A survey of Poisson's ratio, longitudinal speed of sound and maximum zone-centre phonon frequency without LO shift in crystals of space group Amm2 that contain oxygen

The table below lists the Poisson's ratio, longitudinal speed of sound and maximum zone-centre phonon frequency without LO shift of 8 crystals of space group Amm2 that contain oxygen, all calculated with MACE-MPA-0 in MACE 0.3.16.

```
crystal     Poisson's ratio  longitudinal speed of sound (km/s)  max. phonon at Γ, no LO shift (cm⁻¹)
ZnCdSi4O10            0.317                               7.628                                   910
KScNb2O6              0.324                               6.833                                   611
Ca3Ti2SnO9            0.347                               6.354                                   836
KScSn2O6              0.281                               6.300                                   733
Sr2HfTiO6             0.255                               6.236                                   778
ZnCdSn4O10            0.348                               5.633                                   689
Zn7CuO8               0.372                               5.625                                   515
MgZnCd2O4             0.384                               4.988                                   486
```

In this set, no crystal exceeds ZnCdSi4O10 in maximum zone-centre phonon frequency without LO shift (910 cm⁻¹), and none falls below MgZnCd2O4 (486 cm⁻¹). On the whole, the maximum zone-centre phonon frequency without LO shift is higher in crystals whose longitudinal speed of sound is higher, although not in every case. One exception is KScNb2O6: its longitudinal speed of sound of 6.833 km/s is higher than that of Sr2HfTiO6 (6.236 km/s), but its maximum zone-centre phonon frequency without LO shift, 611 cm⁻¹, is lower than the 778 cm⁻¹ of Sr2HfTiO6. Although ZnCdSn4O10 and Zn7CuO8 share nearly the same longitudinal speed of sound (5.633 km/s versus 5.625 km/s), they differ clearly in maximum zone-centre phonon frequency without LO shift, at 689 cm⁻¹ and 515 cm⁻¹.